# Maximum atomic spin moment and maximum gap near the Fermi level of point defects in crystals that contain oxygen

The table lists 6 point defects in crystals that contain oxygen. For each, it gives the maximum atomic spin moment and maximum gap near the Fermi level. All values were calculated with PBEsol+D3 in GPAW 26.7.0. The geometries were not relaxed in this step. They had been relaxed with PBEsol before.

| crystal | crystal structure | defect | max. spin moment of an atom (μB) | max. gap near the Fermi level (eV) |
|---|---|---|---|---|
| CsIO3 | R3m | 25% Si, −1.6% biaxial strain in the (0001) plane | 0.10 | 3.27 |
| BaSb2O6 | P-31m | Sb vacancy, cell of 26 atoms | 0.42 | 2.28 |
| SiO2 | P3_121 | Si vacancy, cell of 26 atoms | 0.61 | 3.87 |
| SiGeO4 | C222_1 | Si vacancy, cell of 23 atoms | 0.60 | 2.27 |
| Si3GeO8 | P-4 | B-doped, cell of 24 atoms | 0.27 | 4.47 |
| ZnGa2O4 | spinel | Zn vacancy, cell of 27 atoms | 0.27 | 2.40 |

There is no clear trend between the maximum gap near the Fermi level and the maximum atomic spin moment. High and low values are mixed. The top value of the maximum gap near the Fermi level belongs to B-doped Si3GeO8: 4.47 eV. The bottom value belongs to the Si vacancy in SiGeO4: 2.27 eV. The mean maximum gap near the Fermi level is 3.54 eV for the 3 crystals that contain silicon. It is 2.65 eV for the remaining ones.